The table below lists the maximum atomic spin moment and density of states near the Fermi level of 14 point defects in crystals that contain iron, all calculated with PBEsol in VASP 6.6.1. Structural relaxation was carried out earlier with PBE and not repeated for these calculations.

| crystal | crystal structure | defect | max. spin moment of an atom (μB) | DOS within 0.4 eV of the Fermi level (states/eV per atom) |
|---|---|---|---|---|
| FeCu2GeS4 | I-42m | Fe-on-Ge antisite, cell of 32 atoms | 3.11 | 0.53 |
| Al3FeCo4 | Im-3m | Co-on-Al antisite, cell of 32 atoms | 2.69 | 0.61 |
| Fe3Sn | P6_3/mmc | 16.7% Zn | 2.33 | 0.74 |
| MnFe2Pt | Pmm2 | 25% Pb | 3.27 | 1.06 |
| Fe5Co2 | Fmmm | 25% Zn | 2.58 | 0.93 |
| ScFeGe | P-62m | Ge vacancy (next to 3 Fe and 6 Sc), cell of 26 atoms | 2.27 | 0.99 |
| Fe3Co2Ni | P4/mmm | 25% Pt | 2.75 | 0.93 |
| HfFe2 | cubic Laves | Pt-doped, cell of 24 atoms | 1.91 | 0.87 |
| FeMoAs2 | Pmn2_1 | 25% W | 1.95 | 0.72 |
| FeSb3 | Im-3 | Bi-doped, cell of 32 atoms | 1.00 | 0.75 |
| AlFe | CsCl type | Sn-doped, cell of 32 atoms | 0.87 | 1.08 |
| Zr2FeCo3 | R-3m | 12.5% Na | 2.08 | 1.15 |
| Fe2CoPd | P4/mmm | 25% Cu | 2.83 | 0.84 |
| Li4Fe3MoP4 | Amm2 | Li vacancy (next to 4 Fe and 5 P), cell of 23 atoms | 1.44 | 0.57 |

Across the table, the density of states near the Fermi level does not follow the maximum atomic spin moment in any clear way. For the density of states near the Fermi level, the extremes are Zr2FeCo3 with 12.5% Na (1.15 states/eV per atom) and the Fe-on-Ge antisite in FeCu2GeS4 (0.53 states/eV per atom), the former being the highest and the latter the lowest.